Below are ionisation energy and electron affinity of 16 films with (100) faces that contain oxygen. All values were calculated with HSE06@PBE in GPAW. Atomic positions and cells were first relaxed with PBEsol.

```
crystal          crystal structure    film  ionisation energy (eV)  electron affinity (eV)
Sn3PbO8(100)                  Cmmm  10.2 Å                     8.4                    6.78
HfGeO4(100)                   Cmmm  13.1 Å                     9.2                    6.26
GeO2(100)                     Pbcn   6.5 Å                     9.8                    6.19
Zn2GeSn2O8(100)               C2/m  10.4 Å                     8.6                    5.01
SnSiO4(100)                P-42_1m   4.5 Å                     9.3                    4.86
GaInO3(100)                   C2/m  19.1 Å                     7.9                    4.59
Ga2O3(100)                    C2/m  17.9 Å                     8.4                    4.41
SiO2(100)                 P4_12_12  10.1 Å                     8.4                    4.18
LiInO2(100)               I4_1/amd   6.5 Å                     6.6                    3.35
CaLi2GeO4(100)               I-42m   7.7 Å                     8.4                    3.23
AlGaO3(100)                   C2/m  11.7 Å                     8.2                    3.18
BAsO4(100)                     I-4   4.5 Å                     7.7                    3.04
RbTlO(100)                  P4/nmm  10.2 Å                     3.9                    2.84
K2HgO2(100)                 I4/mmm   5.8 Å                     4.3                    2.41
ZrO2(100)                 P4_2/nmc   7.2 Å                     7.1                    1.68
BaSrO4(100)                 Pmn2_1  10.1 Å                     4.7                    0.76
```

Crystals with a higher ionisation energy mostly have a larger electron affinity as well. The trend fails for SnSiO4(100) against Sn3PbO8(100). Ionisation energy: 9.3 eV and 8.4 eV. Electron affinity: 4.86 eV and 6.78 eV. So SnSiO4(100) has the higher ionisation energy, yet its electron affinity is smaller.

Of all crystals here, GeO2(100) has the highest ionisation energy and RbTlO(100) the lowest. The 4 crystals that contain germanium have a mean ionisation energy of 9.0 eV, the others one of 7.1 eV.